Results for crystals that contain oxygen: band gap, formation energy and mean nearest-neighbour distance

The band gap, formation energy and mean nearest-neighbour distance shown here for 6 crystals that contain oxygen come from PBE calculations run in the unnamed code.

| crystal | structure | band gap (eV) | formation energy (eV/atom) | mean nearest-neighbour distance (Å) |
|---|---|---|---|---|
| NaAl2CuO4 | P-6m2 | 0.0 | -2.1256 | 1.9367 |
| Ba2SrNb3O9 | P4/mmm | 0.0 | -2.8413 | 2.2121 |
| Ba3TaPb2O9 | P4/mmm | 0.0 | -2.1511 | 2.2667 |
| LaNbAlPbO6 | P4/nmm | 0.0 | -2.5504 | 2.0918 |
| La4Ti3O12 | R-3 | 3.0 | -3.3260 | 2.0294 |
| MoO3 | P4/nmm | 0.0 | -1.9274 | 1.8023 |

Formation energy ranges from -3.3260 eV/atom for La4Ti3O12 to -1.9274 eV/atom for MoO3. Crystals with a higher formation energy mostly have a smaller band gap.